# Data set: formation energy, density of states near the Fermi level and volume per atom of crystals that contain bismuth

Each row holds one of 11 crystals that contain bismuth, with its formation energy, density of states near the Fermi level and volume per atom as calculated by PBE in VASP 6.6.1. These calculations do not show whether all of these crystals can be made, and some exist only on paper.

| crystal | formation energy (eV/atom) | DOS within 0.2 eV of the Fermi level (states/eV per atom) | volume per atom (Å³) |
|---|---|---|---|
| NdPdBi (half-Heusler) | -0.8759 | 2.12 | 27.2 |
| InCuAu2Bi (P3m1) | -0.0057 | 0.38 | 21.8 |
| LaBi (rock salt) | -1.0699 | 0.14 | 36.9 |
| NiCuSnBi (P3m1) | -0.0484 | 0.44 | 19.7 |
| Ag3Bi2 (P-3m1) | 0.0893 | 0.43 | 25.0 |
| GaIn3Bi4 (P-43m) | 0.0126 | 0.12 | 38.5 |
| Ba2PbBiS6 (C2/m) | -0.8337 | 0.51 | 28.6 |
| La2FeBiO6 (P-6m2) | -2.3166 | 0.30 | 16.3 |
| AlCoBi2O6 (P4/mmm) | -1.4612 | 0.30 | 10.9 |
| In2Au3Bi (C2/m) | -0.0497 | 0.41 | 23.6 |
| AlIn2BiP2 (P3m1) | -0.1322 | 0.20 | 28.3 |

The density of states near the Fermi level ranges from 0.12 states/eV per atom for GaIn3Bi4 to 2.12 states/eV per atom for NdPdBi. We see no clear link between the density of states near the Fermi level and the volume per atom across this table.